For this entry we calculated the band gap and electron affinity of 6 films with (10-10) faces, using PBE+D4 as implemented in CP2K 2026.2. Before these calculations, all structures had been relaxed with PBEsol.

| crystal | crystal structure | film | band gap (eV) | electron affinity (eV) |
|---|---|---|---|---|
| BP(10-10) | wurtzite | 8.3 Å | 0.8 | 4.471 |
| ZnS(10-10) | P6_3mc | 4.4 Å | 0.8 | 4.102 |
| ZnO(10-10) | wurtzite | 11.2 Å | 1.0 | 4.881 |
| GaN(10-10) | wurtzite | 11.0 Å | 1.6 | 4.006 |
| ZnTe(10-10) | wurtzite | 3.7 Å | 2.3 | 3.039 |
| SiC(10-10) | P6_3mc | 10.7 Å, H-capped | 2.8 | 2.209 |

The band gap and the electron affinity mostly move in opposite directions here, with a few crystals out of step. For ZnO(10-10) and ZnS(10-10) the rule breaks down. The band gap is 1.0 eV for ZnO(10-10) and 0.8 eV for ZnS(10-10), while the electron affinity is 4.881 eV for ZnO(10-10) and 4.102 eV for ZnS(10-10), so the electron affinity of ZnO(10-10) is larger. No crystal in the table has an electron affinity above that of ZnO(10-10) (4.881 eV) or below that of SiC(10-10) (2.209 eV).